Lattice parameter c and Grüneisen parameter of crystals of space group Pnma

This brief covers 6 crystals of space group Pnma. For each, it gives lattice parameter c and Grüneisen parameter. The values come from r2SCAN calculations run in VASP 6.6.1.

| crystal | c (Å) | Grüneisen parameter at 300 K |
|---|---|---|
| CaH2 | 6.772 | 1.23 |
| SrH2 | 7.304 | 1.18 |
| HfPtSi | 7.517 | 2.07 |
| ZrPdSi | 7.615 | 1.87 |
| BaH2 | 7.852 | 1.00 |
| ZrMoSi | 8.218 | 1.56 |

No clear trend links the Grüneisen parameter to the lattice parameter c here. The series CaH2 1.23, SrH2 1.18, BaH2 1.00 changes one element, moving down its group. The Grüneisen parameter decreases every time.